# A computational survey of minimum direct gaps in crystals that contain chlorine

Using GPAW at the PBEsol+D3 level, we have calculated the minimum direct gaps of 9 crystals that contain chlorine. The results are collected in the table below. The geometries used here were obtained from earlier relaxations with r2SCAN+D3(BJ). Unlike the other columns, the mean atomic mass is determined by the formula and not by calculation.

| crystal | minimum direct gap (eV) | mean atomic mass (u) |
|---|---|---|
| BeCl2 (Ibam) | 6.74 | 26.6 |
| K2CdCl2F2 (P4/mmm) | 4.03 | 42.8 |
| Cd3Br4Cl2 (P-1) | 3.00 | 80.9 |
| TeH3CCl3 (P2_1/c) | 2.93 | 31.1 |
| Hg2ICl (I4mm) | 2.51 | 140.9 |
| ZnGeCl6 (C2) | 2.44 | 43.8 |
| Cd2I3Cl (R-3m) | 2.10 | 106.8 |
| ZnH10C10N2Cl4 (P2_1/c) | 1.96 | 13.5 |
| SiPCl (Cc) | 0.86 | 31.5 |

The minimum direct gap is largest for BeCl2, at 6.74 eV, and smallest for SiPCl, at 0.86 eV. The mean atomic mass and the minimum direct gap do not appear to be related in any systematic way here.